This table covers 10 crystals of space group P4/mmm that contain phosphorus. For each crystal it gives the lattice parameter a and density of states near the Fermi level. The values come from calculations with LDA in CP2K 2026.2.

| crystal | a (Å) | DOS within 0.2 eV of the Fermi level (states/eV per atom) |
|---|---|---|
| YInP2 | 3.88 | 0.36 |
| GaNi5P | 3.53 | 0.17 |
| In2SbP | 4.07 | 0.56 |
| Al2SbP | 3.80 | 0.47 |
| Mg4P2Se | 5.32 | 0.38 |
| AlInP2 | 3.72 | 0.50 |
| ScInP2 | 3.74 | 0.34 |
| YScP2 | 3.82 | 0.12 |
| Ga2SbP | 3.83 | 0.52 |
| TiInP2 | 3.61 | 0.51 |

Compare the lattice parameter a with the density of states near the Fermi level. No clear pattern appears. The lattice parameter a ranges from 3.53 Å for GaNi5P to 5.32 Å for Mg4P2Se.